Crystals that contain tantalum: degree of spin polarisation near the Fermi level, net spin moment per atom and density of states near the Fermi level

Below, 8 crystals that contain tantalum are compared by their degree of spin polarisation near the Fermi level, net spin moment per atom and density of states near the Fermi level. Every entry is a calculated result, obtained with PBE in CP2K. Before these calculations, all structures were relaxed with PBEsol.

```
crystal     structure  degree of spin polarisation (%)  net moment per atom (μB)  DOS within 0.2 eV of the Fermi level (states/eV per atom)
Ta2Cr3CN4        Amm2                             6.50                      0.09                                                       0.39
TaVFe2         P4/mmm                            23.83                      0.17                                                       0.82
TaVCo2         P4/mmm                            52.12                      0.25                                                       0.81
Sr2TaFeO6      P4/mmm                            44.93                      0.39                                                       0.25
TaMnB2           Amm2                            32.83                      0.47                                                       0.46
TaCrC2           R-3m                            29.27                      0.48                                                       0.42
TaCrN2           I4mm                            17.07                      0.51                                                       0.46
TaMnSi2Pb2       C2/m                            26.06                      0.57                                                       0.55
```

The density of states near the Fermi level ranges from 0.25 states/eV per atom for Sr2TaFeO6 to 0.82 states/eV per atom for TaVFe2. No clear trend connects the density of states near the Fermi level with the degree of spin polarisation near the Fermi level here.